Defect formation energy and gap between filled and empty levels for a set of point defects in crystals that contain oxygen

We report here the defect formation energy and gap between filled and empty levels of 8 point defects in crystals that contain oxygen, each calculated with PBE in CP2K 2026.2.

```
crystal    crystal structure                                               defect  defect formation energy (eV)  gap between filled and empty levels (eV)
ScInO3                   R32                  Sc-on-In antisite, cell of 40 atoms                        −5.149                                      2.90
SiO2                  Pna2_1            O vacancy (site 1 of 2), cell of 23 atoms                         0.798                                      5.78
NaHO                  P2_1/m                     H interstitial, cell of 25 atoms                         2.439                                      0.96
In2CdO4               spinel                          O vacancy, cell of 27 atoms                         3.447                                      0.09
SiGeO4                  Cmmm  O vacancy (next to 1 Ge and 2 Si), cell of 23 atoms                         4.240                                      2.99
LiTi2BiO6               Pmm2           O vacancy (next to 2 Ti), cell of 29 atoms                         4.311                                      1.31
Ba2ScTaO6             P4/mmm                    Cu interstitial, cell of 31 atoms                         4.955                                      0.00
Mg2ZnO3                 C2/m           Mg vacancy (site 1 of 3), cell of 35 atoms                         7.014                                      0.00
```

- There is a clear tendency for the defect formation energy to be lower in crystals whose gap between filled and empty levels is larger.
- Exceptions do occur. The O vacancy in SiGeO4 has a larger gap between filled and empty levels than the H interstitial in NaHO (2.99 eV against 0.96 eV), yet its defect formation energy is higher (4.240 eV against 2.439 eV).
- A further exception is the O vacancy in LiTi2BiO6 compared with the O vacancy in In2CdO4: its gap between filled and empty levels is larger (1.31 eV against 0.09 eV), yet its defect formation energy is higher (4.311 eV against 3.447 eV).

Defect energies are reported for neutral defects, with atoms exchanged with the pure elements.